# Calculated electron affinity, ionisation energy and minimum direct gap: films that contain zinc

Calculated electron affinity, ionisation energy and minimum direct gap are given here for 9 films that contain zinc. The method is HSE06@PBE, and the program is GPAW 26.7.0. The crystal structures had been relaxed beforehand with PBE.

```
crystal,crystal structure,film,electron affinity (eV),ionisation energy (eV),minimum direct gap (eV)
Na2ZnGeO4(010),C2/m,7.6 Å,2.752,5.7,3.0
MgZnSe2(10-10),P6_3mc,10.8 Å,3.790,6.4,2.7
ZnHgS2(11-20),P3m1,6.0 Å,4.006,6.7,2.7
Mg2ZnCdO4(110),P4mm,6.6 Å,3.596,6.1,3.2
ZnGeO3(11-20),R3c,10.2 Å,5.731,8.4,2.7
Mg3Zn3Se5S(010),Cm,6.2 Å,3.348,6.6,3.3
ZnCdTeSe(11-20),R3m,6.6 Å,3.745,6.0,2.3
ZnCdHg2S4(010),Cm,6.2 Å,4.252,6.5,2.2
Zn6Se5S(010),Cm,18.1 Å,3.892,6.4,2.5
```

Where the electron affinity is larger, the ionisation energy is usually higher too. One exception is MgZnSe2(10-10). Its electron affinity of 3.790 eV exceeds the 3.348 eV of Mg3Zn3Se5S(010). Its ionisation energy, 6.4 eV, is nevertheless lower than the 6.6 eV of Mg3Zn3Se5S(010). The ionisation energy ranges from 5.7 eV for Na2ZnGeO4(010) to 8.4 eV for ZnGeO3(11-20).